### Values of band gaps obtained for crystals that contain oxygen

The table below lists the band gaps of 6 crystals that contain oxygen, as calculated with LDA in FLEUR MaX-R8.1. The crystal structures had been relaxed with PBE+D3(BJ) before these calculations were made. The column of mean atomic mass followed from the formula alone and was not part of the calculated results.

```
crystal,mean atomic mass (u),band gap (eV)
CdAu2GeO4 (P-3m1),80,0.00
AlAuO2 (P4/mmm),64,0.00
GeO2 (P-3m1),35,2.90
YAlO3 (R3m),33,1.90
Ti2CO2 (I-4m2),28,0.78
MgO (rock salt),20,4.70
```

The band gap and the mean atomic mass generally moved in opposite directions: a larger band gap mostly went with a lower mean atomic mass. Compared with Ti2CO2, GeO2 had a larger band gap, 2.90 eV against 0.78 eV, and yet a higher mean atomic mass, 35 u against 28 u, contrary to the tendency. As is usual for LDA, the calculated band gaps were expected to be smaller than measured values.